This table lists the band gaps of 10 crystals that contain oxygen, calculated with PBEsol in GPAW 26.7.0. All geometries were relaxed with r2SCAN first, and the values here were calculated on those. The mean atomic mass column comes straight from the chemical formula, not from the calculations.

| crystal | structure | mean atomic mass (u) | band gap (eV) |
|---|---|---|---|
| TiTaPb2O6 | P4/mmm | 73.92 | 0.0 |
| TaBi2SbO8 | Cmmm | 70.72 | 0.3 |
| Ir3RuO8 | Immm | 67.14 | 0.0 |
| SrBi2O6 | P-31m | 66.84 | 1.2 |
| Ta2O5 | Cmmm | 63.13 | 1.9 |
| ReW2O9 | P-3m1 | 58.16 | 0.0 |
| LaNbO4 | Cmmm | 49.30 | 2.0 |
| TiZn2SnO6 | R3 | 39.33 | 2.5 |
| NaMoO3F | P2_1/m | 30.99 | 3.1 |
| Ti2SiGeO8 | Imm2 | 27.04 | 1.3 |

On the whole, a higher mean atomic mass goes along with a smaller band gap in this table. Not every pair fits. The mean atomic mass of TaBi2SbO8 is higher than that of ReW2O9 (70.72 u against 58.16 u), and still the band gap of TaBi2SbO8 is larger (0.3 eV against 0.0 eV).